**Summary of elastic constant C33, formation energy and elastic constant C12 for crystals of three elements**

The table lists the elastic constant C33, formation energy and elastic constant C12 of 16 crystals of three elements, calculated with MACE-MPA-0 in MACE.

```
crystal    structure  C33 (GPa)  formation energy (eV/atom)  C12 (GPa)
HfZnO3           R-3        212                      -2.757        148
Sc5AlN6        P-3m1        452                      -1.813        113
Zr3Ti4N7         R3m        426                      -1.718        155
ZnSiCl6          R-3         71                      -1.004         12
Al5As4P          R3m        154                      -0.508         63
Sc2AlCo       P4/mmm        119                      -0.423         60
WMo3N4         P-3m1        900                      -0.372        316
In2TeS          R-3m         43                      -0.330         25
NiMoSi2       P4/mmm        341                      -0.316        247
Cu3Pd3Sn2       R-3m        208                      -0.271        105
Hg2BiBr         R-3m         44                      -0.118         35
CoRuSn4       P4/mmm        140                      -0.095         77
Cu9Pt2Rh      P4/mmm        188                      -0.084        130
Cu4SnAs10        R3m         89                       0.029         32
Co3Rh2Ru        P3m1        396                       0.083        172
Sb2CS       P6_3/mmc        200                       0.743         65
```

Values of the elastic constant C12 range from 12 GPa for ZnSiCl6 to 316 GPa for WMo3N4. The elastic constant C33 and the elastic constant C12 tend to rise together, with a higher elastic constant C33 usually accompanied by a higher elastic constant C12.

The tendency does not hold for Sc5AlN6 compared with NiMoSi2. With elastic constant C33 values of 452 GPa and 341 GPa, their elastic constants C12 are 113 GPa and 247 GPa, so the elastic constant C12 of Sc5AlN6 is lower. Among the 3 crystals that contain nitrogen, the elastic constant C12 averages 195 GPa, against 90 GPa among the others.